Below are volume per atom and Fermi velocity for 10 crystals of three elements. These are calculated values, obtained with HSE06 in the unnamed code. The mean atomic mass needs no calculation. It is fixed by the formula.

| crystal | structure | mean atomic mass (u) | volume per atom (Å³) | mean Fermi velocity (×10⁵ m/s) |
|---|---|---|---|---|
| LiCo2Ge | Heusler | 49.36 | 10.48 | 7.841 |
| VAlNi2 | Heusler | 48.83 | 11.83 | 4.133 |
| AlCu2Mo | P4/mmm | 62.51 | 13.17 | 8.189 |
| Ga2PN | P4/mmm | 46.11 | 13.25 | 5.797 |
| NbWMo2 | P4/mmm | 117.16 | 15.99 | 7.936 |
| HfInCu2 | Heusler | 105.10 | 16.29 | 8.796 |
| NiAu2Sn | P4/mmm | 142.84 | 16.71 | 9.353 |
| AuPd2Sn | Heusler | 132.13 | 16.77 | 11.975 |
| Sc2AsTe | R-3m | 73.11 | 22.70 | 5.752 |
| LaZnAl | P-6m2 | 77.09 | 24.06 | 4.471 |

For AuPd2Sn the Fermi velocity is 11.975 ×10⁵ m/s, the highest value here. For VAlNi2 it is 4.133 ×10⁵ m/s, the lowest value. A higher mean atomic mass tends to go with a higher Fermi velocity. This is a tendency, not a strict rule.

An exception: LaZnAl has a higher mean atomic mass than LiCo2Ge (77.09 u against 49.36 u), yet its Fermi velocity of 4.471 ×10⁵ m/s is lower than the 7.841 ×10⁵ m/s of LiCo2Ge. LiCo2Ge and VAlNi2 are close in mean atomic mass (49.36 u, 48.83 u) but not in Fermi velocity (7.841 ×10⁵ m/s, 4.133 ×10⁵ m/s). Of the crystals listed, 3 contain aluminium. Their mean Fermi velocity is 5.598 ×10⁵ m/s, against 8.207 ×10⁵ m/s for the others.